The table lists the effective electron mass and band gap of 12 crystals that contain lead, calculated with AM05 in VASP 6.6.1. The structures used here are those obtained by relaxation with PBEsol. The mean atomic mass is not a computed result. It follows from the chemical formula. Measured band gaps are usually larger than those obtained with AM05. These calculations leave open whether every crystal listed can be made. Some are known only on paper.

<table>
<tr><th>crystal</th><th>structure</th><th>electron mass (mₑ)</th><th>mean atomic mass (u)</th><th>band gap (eV)</th></tr>
<tr><td>Si4PbC5</td><td>I-4</td><td>0.3</td><td>37.96</td><td>1.8</td></tr>
<tr><td>Na6WPbO8</td><td>P2</td><td>0.7</td><td>41.06</td><td>1.8</td></tr>
<tr><td>ZrTi2Pb3O9</td><td>Cmmm</td><td>0.7</td><td>63.50</td><td>2.0</td></tr>
<tr><td>ZrTiPb2O6</td><td>P4mm</td><td>0.8</td><td>64.95</td><td>1.7</td></tr>
<tr><td>TiSnPb2O6</td><td>R3m</td><td>0.9</td><td>67.70</td><td>2.6</td></tr>
<tr><td>TiSnPb2O6</td><td>P4mm</td><td>0.5</td><td>67.70</td><td>2.3</td></tr>
<tr><td>HfTi2Pb3O9</td><td>Cmmm</td><td>0.7</td><td>69.32</td><td>2.0</td></tr>
<tr><td>MgPb2Se2S</td><td>Cmc2_1</td><td>0.2</td><td>104.78</td><td>1.0</td></tr>
<tr><td>BaPb2S3</td><td>P-3m1</td><td>0.2</td><td>107.98</td><td>1.2</td></tr>
<tr><td>TlPbI2Br</td><td>P4/mmm</td><td>0.2</td><td>149.06</td><td>1.1</td></tr>
<tr><td>TlPbI2Br</td><td>P2_1/m</td><td>0.3</td><td>149.06</td><td>1.7</td></tr>
<tr><td>CdPb2Te3</td><td>C2</td><td>0.2</td><td>151.60</td><td>0.7</td></tr>
</table>

The band gap and the effective electron mass broadly increase together across the table. An exception is TiSnPb2O6 (P4mm). With a larger band gap than ZrTiPb2O6 (2.3 eV and 1.7 eV), it has the smaller effective electron mass (0.5 mₑ and 0.8 mₑ).

Of all entries, TiSnPb2O6 (R3m) has the largest band gap, at 2.6 eV. CdPb2Te3 has the smallest, at 0.7 eV. For the 6 entries that contain oxygen, the mean band gap comes to 2.1 eV. For the rest it is 1.2 eV.